The table lists band gap, work function and surface energy for 9 films with (100) faces that contain magnesium, calculated with PBE in Quantum ESPRESSO.

| crystal | crystal structure | film | band gap (eV) | work function (eV) | surface energy (J/m²) |
|---|---|---|---|---|---|
| Ca6MgAu(100) | C2/m | 11.8 Å | 0.0 | 2.8 | 0.406 |
| CaMg(100) | Cmmm | 3.9 Å | 0.0 | 3.0 | 0.593 |
| Ca2MgPdPt(100) | Imm2 | 8.7 Å | 0.0 | 3.2 | 0.907 |
| Li3Mg2(100) | C2/m | 14.4 Å | 0.0 | 3.6 | 0.778 |
| MgZr2TiBi2(100) | Immm | 6.3 Å | 0.0 | 3.8 | 0.945 |
| MgIn3(100) | I4/mmm | 11.5 Å | 0.0 | 4.0 | 0.428 |
| Mg6SiGe2(100) | Immm | 6.8 Å | 0.0 | 4.1 | 0.824 |
| MgSnO2(100) | P4/nmm | 4.7 Å | 0.0 | 4.4 | 1.093 |
| Mg2SiSnN4(100) | I-4 | 7.1 Å | 0.0 | 5.4 | 2.756 |

A higher surface energy generally goes with a larger work function in this set. One exception is Ca2MgPdPt(100) compared with MgIn3(100): its surface energy is higher (0.907 J/m² against 0.428 J/m²), but its work function is smaller (3.2 eV against 4.0 eV). The surface energy is highest for Mg2SiSnN4(100), at 2.756 J/m², and lowest for Ca6MgAu(100), at 0.406 J/m².